**Crystals that contain caesium: density and volume per atom**

For 12 crystals that contain caesium, the density and volume per atom given here were calculated with PET-OMAD-S, using UPET 0.3.1.

| crystal | structure | density (g/cm³) | volume per atom (Å³) |
|---|---|---|---|
| CsBiO3 | cubic perovskite | 8.04 | 16.1 |
| CsHfCuN2 | P-4m2 | 7.09 | 18.9 |
| CsTlSnCl6 | F-43m | 4.30 | 28.7 |
| Cs2TaAgS4 | Fddd | 4.51 | 31.5 |
| CsGeBr3 | cubic perovskite | 4.52 | 32.7 |
| Cs2S | Pnma | 4.30 | 38.3 |
| CsPbBr3 | Amm2 | 4.92 | 39.1 |
| Cs2ScAsSe | P-6m2 | 3.92 | 39.4 |
| Cs2BrCl | R-3m | 3.63 | 43.6 |
| Cs3Sb | Fm-3m | 4.72 | 45.8 |
| CsKI2 | P4/mmm | 3.51 | 50.3 |
| CsCl | zinc blende | 2.46 | 56.8 |

Of all entries, CsBiO3 has the smallest volume per atom at 16.1 Å³, and CsCl the largest at 56.8 Å³. In general, the volume per atom tends to be smaller where the density is higher, though not in every case. CsPbBr3 goes against this trend. Its density is higher than that of CsTlSnCl6, 4.92 g/cm³ against 4.30 g/cm³. Yet its volume per atom is larger, 39.1 Å³ against 28.7 Å³. Although CsPbBr3 has the larger volume per atom, it is the denser of the two because its atoms are heavier on average, 115.96 u against 74.30 u for CsTlSnCl6. Density is the mean atomic mass divided by the volume per atom, so this difference in mass accounts for the result.